## Lattice parameter a and effective electron mass for a set of crystals of space group R-3m

The table below gives the lattice parameter a and effective electron mass of 6 crystals of space group R-3m, calculated with revPBE+D3(BJ) in VASP.

```
crystal,a (Å),electron mass (mₑ)
LiBiO2,3.43,0.38
AgBiO2,3.59,0.43
KBiO2,3.59,0.35
RbBiO2,3.63,0.34
AgHF2,3.86,0.59
PbI2,4.52,0.35
```

In the table, PbI2 has the largest lattice parameter a and LiBiO2 the smallest lattice parameter a, with values of 4.52 Å and 3.43 Å respectively. The lattice parameter a does not follow the effective electron mass in any clear way here.